Using GPAW 26.7.0 with MS2, density, formation energy and band gap were calculated for 9 crystals that contain iodine. The table gives the results. Mean atomic masses come from the formulas, not from the calculations.

```
crystal	structure	mean atomic mass (u)	density (g/cm³)	formation energy (eV/atom)	band gap (eV)
AgI	rock salt	117.39	7.03	-0.1952	0.794
CuAgI2	P-4m2	106.30	5.79	-0.1712	1.290
TlPbI3	cubic perovskite	158.46	5.42	-0.5544	1.222
Cs4I3Br	Im-3m	124.03	4.34	-1.7904	4.626
Cs4IBr3	Im-3m	112.28	4.33	-1.8881	4.895
Na4HI3	Pm-3m	59.21	3.19	-1.0476	3.594
CaMgAsI	Pmm2	66.55	3.02	-0.9525	1.444
Na3LiI4	P-43m	72.94	2.95	-1.3867	4.558
Na4H3I	Pm-3m	27.74	2.06	-0.3566	3.434
```

At -0.1712 eV/atom, the formation energy of CuAgI2 is the highest in the set, while Cs4IBr3 sits at the bottom with -1.8881 eV/atom. Crystals with a higher formation energy mostly have a smaller band gap, though not in every case. Not every pair fits. CuAgI2 has -0.1712 eV/atom for the formation energy and AgI has -0.1952 eV/atom, but the band gap of CuAgI2 (1.290 eV) is larger than that of AgI (0.794 eV).